Bulk modulus, elastic constant C44 and density of crystals of space group P4/mmm

We calculate the bulk modulus, elastic constant C44 and density of 9 crystals of space group P4/mmm with SevenNet-0 in SevenNet 0.13.0 and collect the values in the table below.

| crystal | bulk modulus (GPa) | C44 (GPa) | density (g/cm³) |
|---|---|---|---|
| ZrAl2PbO6 | 198.65 | 103 | 7.1 |
| NbAlPb2O6 | 168.73 | 88 | 8.3 |
| GaFe6Sn | 153.57 | 84 | 8.3 |
| TaCo2Ru | 228.76 | 78 | 12.7 |
| ZrTiN2 | 270.22 | 76 | 6.2 |
| TiAl2Cu | 120.79 | 50 | 4.6 |
| SrCaF4 | 71.08 | 26 | 3.7 |
| SnPb3Te4 | 38.33 | 12 | 7.5 |
| KLaCd2O4 | 50.19 | 11 | 5.8 |

Of all entries, ZrTiN2 reaches the highest bulk modulus (270.22 GPa), while SnPb3Te4 stays at the lowest (38.33 GPa). A higher bulk modulus tends to go with a higher elastic constant C44. Compare ZrTiN2 with NbAlPb2O6: ZrTiN2 has the higher bulk modulus (270.22 GPa versus 168.73 GPa) but the lower elastic constant C44 (76 GPa versus 88 GPa).

These results say nothing about whether every crystal here can actually be made. Some are known only from calculations.